Each of the 8 point defects in crystals that contain vanadium below appears with its distance to the site's neighbours and density of states near the Fermi level, computed with PBE in the unnamed plane-wave code.

```json
[
  {"crystal": "VPt3", "crystal structure": "Cu3Au type", "defect": "W-doped, cell of 32 atoms", "mean distance to neighbours (Å)": 2.77, "DOS within 0.4 eV of the Fermi level (states/eV per atom)": 1.024},
  {"crystal": "V2MnFe", "crystal structure": "P4/mmm", "defect": "12.5% Cr", "mean distance to neighbours (Å)": 2.49, "DOS within 0.4 eV of the Fermi level (states/eV per atom)": 0.829},
  {"crystal": "TiVSiGe", "crystal structure": "Pmm2", "defect": "Ag-doped, cell of 32 atoms", "mean distance to neighbours (Å)": 2.83, "DOS within 0.4 eV of the Fermi level (states/eV per atom)": 0.767},
  {"crystal": "Ti3VSi2Ge2", "crystal structure": "Pmmm", "defect": "12.5% Al, −1.6% biaxial strain in the (001) plane", "mean distance to neighbours (Å)": 2.75, "DOS within 0.4 eV of the Fermi level (states/eV per atom)": 0.693},
  {"crystal": "VFeB2", "crystal structure": "Amm2", "defect": "Pt-doped, cell of 28 atoms", "mean distance to neighbours (Å)": 2.29, "DOS within 0.4 eV of the Fermi level (states/eV per atom)": 0.579},
  {"crystal": "VSi2", "crystal structure": "P6_422", "defect": "As-doped, cell of 27 atoms", "mean distance to neighbours (Å)": 2.62, "DOS within 0.4 eV of the Fermi level (states/eV per atom)": 0.477},
  {"crystal": "V5SiB2", "crystal structure": "I4/mcm", "defect": "Nb-doped, cell of 32 atoms", "mean distance to neighbours (Å)": 2.33, "DOS within 0.4 eV of the Fermi level (states/eV per atom)": 0.459},
  {"crystal": "VAl3", "crystal structure": "I4/mmm", "defect": "11.1% Ta", "mean distance to neighbours (Å)": 2.80, "DOS within 0.4 eV of the Fermi level (states/eV per atom)": 0.281}
]
```

- Between distance to the site's neighbours and density of states near the Fermi level, the table shows no evident trend.
- For W-doped VPt3 and Ti3VSi2Ge2 with 12.5% Al, the distance to the site's neighbours is nearly identical (2.77 Å, 2.75 Å), while the density of states near the Fermi level is 1.024 states/eV per atom and 0.693 states/eV per atom respectively.
- The distance to the site's neighbours ranges from 2.29 Å for Pt-doped VFeB2 to 2.83 Å for Ag-doped TiVSiGe.